# Computed values of shear modulus, mean nearest-neighbour distance and bulk modulus for crystals of space group Pm

For each of 13 crystals of space group Pm, we calculated the shear modulus, mean nearest-neighbour distance and bulk modulus with EAM, using LAMMPS 22 Jul 2025, and the results are collected in the table below.

| crystal | shear modulus (GPa) | mean nearest-neighbour distance (Å) | bulk modulus (GPa) |
|---|---|---|---|
| Co10NiPt5 | 58 | 2.513 | 215.18 |
| FeCo2Ni5 | 73 | 2.494 | 170.93 |
| Co10Ag3Pd | 54 | 2.531 | 161.04 |
| FeCo2Ni3Pd2 | 55 | 2.577 | 154.45 |
| Fe2Ni3Pd3 | 42 | 2.556 | 150.89 |
| Fe3Ni5 | 60 | 2.500 | 150.12 |
| Fe3CoNi4 | 53 | 2.495 | 143.99 |
| Cu3AgPt2 | 43 | 2.619 | 142.81 |
| Fe7Co4Ni3 | 45 | 2.510 | 140.54 |
| NiCu8Ag6Pt | 34 | 2.608 | 115.75 |
| AlCuAg4 | 36 | 2.790 | 110.51 |
| Cu4AgPt | 30 | 2.581 | 104.97 |
| AlNi2Cu3 | 32 | 2.540 | 81.43 |

The mean nearest-neighbour distance runs against the shear modulus here. In most pairs of crystals, the one with the higher shear modulus has the smaller mean nearest-neighbour distance. Not every pair follows this pattern. Compare Cu3AgPt2 and AlNi2Cu3: Cu3AgPt2 has the higher shear modulus, 43 GPa to 32 GPa, and still its mean nearest-neighbour distance, 2.619 Å, is larger than the 2.540 Å of AlNi2Cu3. Of all the crystals in the table, AlCuAg4 has the largest mean nearest-neighbour distance, at 2.790 Å, and FeCo2Ni5 the smallest mean nearest-neighbour distance, at 2.494 Å.